Calculations with PBEsol in the unnamed plane-wave code provided the longitudinal speed of sound and Poisson's ratio of 9 crystals that contain vanadium, which are listed in the table below.

```
crystal,longitudinal speed of sound (km/s),Poisson's ratio
TiTaVC3 (I4mm),8.254,0.214
V2ZnAl5 (Cmmm),7.704,0.192
V2GaC (R3m),7.510,0.210
VMo7C4 (P3m1),7.430,0.271
ZrHfV2N4 (P4/mmm),7.383,0.242
VWSi3Ge (P4mm),7.141,0.174
NbV5Ni2 (P-4m2),6.741,0.302
VWSi2Ge2 (P4/mmm),6.685,0.176
V3Rh5 (Amm2),6.443,0.299
```

Of all entries, NbV5Ni2 shows the highest Poisson's ratio and VWSi3Ge the lowest, with values of 0.302 and 0.174. The values in the table reveal no clear connection between longitudinal speed of sound and Poisson's ratio. With a longitudinal speed of sound of 6.741 km/s for NbV5Ni2 and 6.685 km/s for VWSi2Ge2, the two crystals are almost equal in this respect. Their Poisson's ratio, however, is 0.302 and 0.176.